**Films with (110) faces: electron affinity, ionisation energy, surface energy relative to the bulk and H2 and band gap**

For 8 films with (110) faces, the electron affinity, ionisation energy, surface energy relative to the bulk and H2 and band gap were calculated in Quantum ESPRESSO at the PBE level and are listed in the table.

| crystal | crystal structure | film | electron affinity (eV) | ionisation energy (eV) | surface energy against bulk and H2 (J/m²) | band gap (eV) |
|---|---|---|---|---|---|---|
| Ge(110) | Ia-3 | 7.5 Å, H-capped | 4.0 | 4.5 | 0.36 | 0.5 |
| GeSn(110) | zinc blende | 6.6 Å, H-capped | 3.8 | 4.7 | 0.39 | 0.8 |
| Sn(110) | diamond | 7.0 Å, H-capped | 4.0 | 4.7 | 0.45 | 0.7 |
| Si(110) | Ia-3 | 7.1 Å, H-capped | 3.6 | 4.7 | 0.10 | 1.1 |
| SnC(110) | zinc blende | 5.4 Å, H-capped | 2.4 | 4.7 | -0.25 | 2.4 |
| SiGeSn2(110) | C2/m | 12.2 Å, H-capped | 4.0 | 4.8 | 0.42 | 0.8 |
| SiGe(110) | zinc blende | 6.0 Å, H-capped | 3.2 | 4.8 | 0.18 | 1.6 |
| SiC(110) | zinc blende | 13.9 Å, H-capped | 3.4 | 5.1 | -0.10 | 1.7 |

Crystals with a higher surface energy relative to the bulk and H2 mostly have a larger electron affinity as well. An exception appears with GeSn(110), whose surface energy relative to the bulk and H2 of 0.39 J/m² exceeds that of Ge(110) (0.36 J/m²). Its electron affinity, 3.8 eV, is nevertheless smaller than that of Ge(110), 4.0 eV. Crystals that contain germanium (4 of them) average 0.34 J/m² in surface energy relative to the bulk and H2, compared with 0.05 J/m² for the remaining entries. The highest surface energy relative to the bulk and H2 in the table belongs to Sn(110) (0.45 J/m²), the lowest to SnC(110) (-0.25 J/m²).